# Calculated defect formation energy and outward shift of the neighbours for point defects in crystals that contain aluminium

For 13 point defects in crystals that contain aluminium, defect formation energy and outward shift of the neighbours were calculated with r2SCAN using the unnamed plane-wave code. The results are tabulated below.

```
crystal     crystal structure                                                defect  defect formation energy (eV)  mean outward shift of neighbours (Å)
LaYAl6                  P-6m2                          La vacancy, cell of 47 atoms                           3.8                                 -0.22
LaYAl2O6                  R32                    Y-on-La antisite, cell of 40 atoms                          -0.1                                 -0.11
Al2O3                    C2/m             O vacancy (site 2 of 3), cell of 59 atoms                           6.8                                 -0.07
Al8CoCuRu2             P4/mmm                   Cu-on-Al antisite, cell of 24 atoms                           0.7                                 -0.04
Al5Mo                    R-3c  Al vacancy (next to 9 Al and 3 Mo), cell of 35 atoms                           1.0                                 -0.04
ZrAl3                  I4/mmm                   Al-on-Zr antisite, cell of 40 atoms                           1.0                                 -0.03
Al4CoCu2Ir               Cmm2                          Ir vacancy, cell of 31 atoms                           3.5                                 -0.02
NbAl10Mo                  R-3                   Mo-on-Nb antisite, cell of 48 atoms                           0.0                                 -0.02
Nb3AlC2              P6_3/mmc                          Al vacancy, cell of 47 atoms                           3.3                                 -0.01
Al4CoIr2                 R-3m    Ir-on-Al antisite (13-fold site), cell of 28 atoms                           2.5                                  0.01
HfAl2                P6_3/mmc                          Hf vacancy, cell of 35 atoms                           1.5                                  0.01
Al4SbAs2P               P-42m                    As-on-P antisite, cell of 64 atoms                           0.1                                  0.06
AlGaIn2N4                P3m1            In vacancy (site 1 of 2), cell of 31 atoms                           6.0                                  0.12
```

In this set, the outward shift of the neighbours does not follow the defect formation energy in any clear way. The largest outward shift of the neighbours is found for the In vacancy in AlGaIn2N4 and the smallest outward shift of the neighbours for the La vacancy in LaYAl6, at 0.12 Å and -0.22 Å.

All defects are neutral. Their energies refer to exchange of atoms with the pure elements.